## Calculated minimum optical phonon frequency and elastic constant C33 for crystals that contain silicon

Using PET-OMat-S in UPET, the minimum optical phonon frequency and elastic constant C33 were calculated for 10 crystals that contain silicon, and the results are tabulated below.

```
crystal      structure  min. optical phonon at Γ (cm⁻¹)  C33 (GPa)
InSiCN            P3m1                            166.8     405.53
TiMoSiC            R3m                            125.1     259.14
Os4Si3Ge            R3                            118.8     364.86
Nb8AlNi2Si        P422                            105.2     270.51
TiTaSi          P3_212                             71.0     319.98
CdSiTeC            R3m                             65.4      80.43
Ir3Mo3SiGe2        P-6                             55.7     323.82
Si4Ge4SnC          R3m                             40.4     153.48
Si2Sn3             R3m                             24.5      94.03
SiPb3Se           P3m1                             19.1      31.59
```

InSiCN has the highest minimum optical phonon frequency (166.8 cm⁻¹), while SiPb3Se has the lowest minimum optical phonon frequency (19.1 cm⁻¹). The minimum optical phonon frequency and the elastic constant C33 broadly move together: crystals with a higher minimum optical phonon frequency generally have a higher elastic constant C33. TiMoSiC and Ir3Mo3SiGe2 run against this: TiMoSiC has the higher minimum optical phonon frequency (125.1 cm⁻¹ against 55.7 cm⁻¹), yet its elastic constant C33 is lower, 259.14 GPa against 323.82 GPa. CdSiTeC relative to Si4Ge4SnC is a further case. Its minimum optical phonon frequency is higher (65.4 cm⁻¹ and 40.4 cm⁻¹ respectively), whereas its elastic constant C33 is lower (80.43 GPa and 153.48 GPa respectively). These results say nothing about whether every crystal listed can be made, and some of them exist only on paper.